Crystals of three elements, computed Young's modulus and volume per atom

9 crystals of three elements are listed below with their Young's modulus and volume per atom. All values were calculated with SevenNet-0 in SevenNet.

| crystal | structure | Young's modulus (GPa) | volume per atom (Å³) |
|---|---|---|---|
| Al2GaNi2 | P3m1 | 107 | 13.857 |
| Ta2NbN3 | Amm2 | 396 | 11.007 |
| Hf3Ta9In10 | C2/m | 92 | 21.053 |
| FeAsI | Pmn2_1 | 120 | 19.404 |
| Zr2NO | R-3m | 134 | 12.272 |
| Cu3AgO2 | R-3m | 32 | 14.035 |
| CdSnS3 | R32 | 40 | 22.892 |
| Rb2IBr | P4/mmm | 14 | 40.955 |
| YZrPt2 | Amm2 | 61 | 20.912 |

The highest Young's modulus belongs to Ta2NbN3, at 396 GPa. The lowest Young's modulus belongs to Rb2IBr, at 14 GPa. A larger volume per atom mostly goes with a lower Young's modulus in this table. Hf3Ta9In10 has a larger volume per atom than Cu3AgO2 (21.053 Å³ against 14.035 Å³). Its Young's modulus is nevertheless higher: 92 GPa against 32 GPa.